# Volume per atom and density of crystals that contain oxygen

The table below collects the volume per atom and density for 7 crystals that contain oxygen, computed with SevenNet-0 in SevenNet 0.13.0. Unlike the other columns, the mean atomic mass follows from the formula alone.

| crystal | structure | volume per atom (Å³) | mean atomic mass (u) | density (g/cm³) |
|---|---|---|---|---|
| LiLaTe2O8 | I-4 | 14.0 | 44.1 | 5.2 |
| Mg3ZnO4 | R-3m | 9.8 | 25.3 | 4.3 |
| ZrHf3O8 | P-4m2 | 11.4 | 62.9 | 9.2 |
| GeO2 | P6_222 | 16.8 | 34.9 | 3.5 |
| ZrHf2MoO8 | Amm2 | 11.2 | 56.0 | 8.3 |
| HfPbO3 | Amm2 | 14.6 | 86.7 | 9.9 |
| Y4TiNi3O12 | P-1 | 11.3 | 38.6 | 5.7 |

Broadly, crystals with a higher mean atomic mass also have a higher density, though not every pair follows this. Not every pair fits. With 44.1 u, LiLaTe2O8 has a higher mean atomic mass than Y4TiNi3O12 (38.6 u), and still its density of 5.2 g/cm³ is lower than that of Y4TiNi3O12, 5.7 g/cm³. Because density is mean atomic mass over volume per atom, heavier atoms can be offset by more space. That is what happens for LiLaTe2O8: its volume per atom is 14.0 Å³, against 11.3 Å³ for Y4TiNi3O12, so it is the less dense of the two. Of all the crystals here, HfPbO3 gives the highest density, 9.9 g/cm³, and GeO2 the lowest density, 3.5 g/cm³.